# A table of point defects in crystals that contain phosphorus: maximum gap near the Fermi level, distance to the site's neighbours and change in volume per atom

What follows is a set of 19 point defects in crystals that contain phosphorus, with the maximum gap near the Fermi level, distance to the site's neighbours and change in volume per atom of each worked out by calculation with LDA in GPAW.

\begin{tabular}{lrrrrr}
\hline
crystal & crystal structure & defect & max. gap near the Fermi level (eV) & mean distance to neighbours (Å) & change in volume (\%) \\
\hline
AlGa5As5P & P3m1 & 20\% Te & 0.28 & 2.6720 & 5.6 \\
Ga2AsP & P-4m2 & 12.5\% Hg & 0.36 & 2.4896 & 2.1 \\
GaIn3P4 & P-43m & 12.5\% Te & 0.46 & 2.7738 & 5.3 \\
InP & zinc blende & Hg-doped, cell of 32 atoms & 0.51 & 2.5035 & -0.3 \\
Ga6AsP5 & Pm & 8.33\% Ge & 0.56 & 2.3803 & 0.5 \\
AlGa3As2P2 & Pm & 16.7\% Si, +1.6\% biaxial strain in the (001) plane & 0.56 & 2.3350 & -1.1 \\
Al2Ga2As3P & Pm & 8.33\% Si & 0.67 & 2.3894 & -0.1 \\
Al2In2As3P & R3m & Mg-doped, cell of 32 atoms & 0.73 & 2.5305 & 0.7 \\
AlIn2AsP2 & I-4m2 & Ge-doped, cell of 30 atoms & 0.80 & 2.5458 & 0.1 \\
Al4AsP3 & Amm2 & 6.25\% Pb & 0.92 & 2.6498 & 2.0 \\
Al2AsP & P-4m2 & 25\% Te & 1.06 & 2.6730 & 2.5 \\
AlP & wurtzite & 12.5\% Sn & 1.06 & 2.5328 & 3.0 \\
GaAlP2 & P3m1 & Cd-doped, cell of 36 atoms & 1.11 & 2.4737 & 0.8 \\
AlInAsP & R3m & Se-doped, cell of 28 atoms & 1.12 & 2.5935 & 0.5 \\
Al4As3P & Amm2 & Te-doped, cell of 32 atoms & 1.26 & 2.6708 & 1.7 \\
Al5AsP4 & R3m & Se-doped, cell of 40 atoms & 1.27 & 2.4974 & -0.3 \\
Al3As2P & Imm2 & Te-doped, cell of 30 atoms & 1.31 & 2.6643 & 1.9 \\
GaP & zinc blende & Sn-doped, cell of 32 atoms & 1.31 & 2.5001 & 1.5 \\
Al3AsP2 & I-4m2 & Ge-doped, cell of 30 atoms & 1.32 & 2.3803 & -0.1 \\
\hline
\end{tabular}

No crystal in the table has a maximum gap near the Fermi level above that of Ge-doped Al3AsP2, which comes to 1.32 eV, and none falls below that of AlGa5As5P with 20% Te, at 0.28 eV. There is no obvious pattern linking the change in volume per atom to the maximum gap near the Fermi level in this set. Averaged over the 8 crystals that contain gallium, the maximum gap near the Fermi level is 0.66 eV. For the others, it is 1.03 eV.